# Computed volume per atom, formation energy and net spin moment per atom outside the frozen 4f shells for a set of crystals that contain carbon

Listed below are the volume per atom, formation energy and net spin moment per atom outside the frozen 4f shells of 11 crystals that contain carbon, as calculated using PBE+U and the VASP code.

| crystal | structure | volume per atom (Å³) | formation energy (eV/atom) | net moment per atom, without frozen 4f (μB) |
|---|---|---|---|---|
| Gd2Er3Si3C | P6_3/mcm | 22.1 | -0.590 | 1.67 |
| Eu2Ho2C5 | Pbam | 17.8 | -0.008 | 0.00 |
| SmEuB4C8 | P4/mmm | 10.2 | 0.963 | 0.50 |
| Eu2TmReC7 | Cmcm | 12.5 | 0.606 | 1.27 |
| NdEuC5 | C2/c | 15.0 | 0.278 | 1.04 |
| Gd4ErRe2C7 | Cmmm | 14.6 | -0.290 | 2.02 |
| Gd2Tb6Ir5C12 | C2/m | 15.3 | -0.355 | 0.57 |
| GdHo3Ir14C6 | P6/mmm | 14.3 | -0.010 | 0.29 |
| Sm3GdCo14C6 | P6/mmm | 11.4 | -0.073 | 0.14 |
| Gd2DyCo7C2 | P6_3/mmc | 13.0 | -0.186 | 1.07 |
| Nd3Eu2Ge3C | P6_3/mcm | 26.1 | -0.481 | 0.00 |

No clear relation between the formation energy and the net spin moment per atom outside the frozen 4f shells is apparent in these data.